The surface energy and mean nearest-neighbour distance of 12 films that contain titanium were calculated with MACE at the MACE-MPA-0 level and are collected in the table.

```
crystal	crystal structure	film	surface energy (J/m²)	mean nearest-neighbour distance (Å)
Ti3Al2Ga(001)	P2/m	20.8 Å	1.58	2.773
TiGe2(001)	Fddd	4.4 Å	1.35	2.664
TiTaSiGe(100)	Pmmn	5.4 Å	1.89	2.593
TiTaSi2Ge2(110)	F222	6.3 Å	1.68	2.491
TiSnS4(110)	Imma	10.0 Å	0.32	2.387
Zr2TiN3(001)	Immm	18.9 Å	2.30	2.190
LuTiN2(110)	P4/mmm	6.7 Å	1.16	2.165
BaSrHfTiO6(100)	I-4	5.7 Å	0.82	2.039
LiTiO2(100)	I4_1/amd	8.1 Å	0.62	1.994
TiGeO4(010)	Cmmm	9.8 Å	0.94	1.893
TiSiC2(11-20)	R3m	8.0 Å	1.90	1.883
Ti2O3(0001)	R-3c	4.6 Å	1.24	1.879
```

Zr2TiN3(001) has the highest surface energy in the table (2.30 J/m²), and TiSnS4(110) the lowest surface energy (0.32 J/m²). We see no obvious link between mean nearest-neighbour distance and surface energy in this set. Averaged over the 3 crystals that contain silicon, the surface energy is 1.82 J/m². For the others it is 1.15 J/m². TiGeO4(010) and TiSiC2(11-20) have nearly the same mean nearest-neighbour distance (1.893 Å and 1.883 Å) but clearly different surface energies (0.94 J/m² and 1.90 J/m²).